**Table of band gap and electron affinity for single layers**

The table below lists the band gap and electron affinity of 17 single layers, as calculated with HSEsol in VASP. These calculations were based on structures that had earlier been relaxed with rev-vdW-DF2.

| crystal | band gap (eV) | electron affinity (eV) |
|---|---|---|
| SnSb2Te4 | 0.80 | 4.341 |
| ZrSnS4 | 1.01 | 6.211 |
| PbSb2Te4 | 1.09 | 4.370 |
| BAs | 1.18 | 4.080 |
| GeBi2Te4 | 1.35 | 4.246 |
| SnSe | 1.35 | 3.342 |
| TlAuI4 | 1.38 | 5.263 |
| PtSnSe4 | 1.48 | 4.625 |
| MgIn2Se4 | 1.57 | 4.388 |
| WTe2 | 1.60 | 3.501 |
| PbSe | 1.76 | 3.142 |
| NiSnBr6 | 2.77 | 4.967 |
| MoO3 | 2.87 | 6.758 |
| CrBr3 | 3.02 | 4.528 |
| ScFeCl6 | 3.07 | 5.761 |
| CoCl2 | 3.82 | 4.152 |
| MnCl2 | 4.49 | 3.280 |

No crystal in the table exceeded MoO3 in electron affinity (6.758 eV), and none fell below PbSe (3.142 eV). The electron affinity and the band gap did not appear to be related in any clear way for these crystals.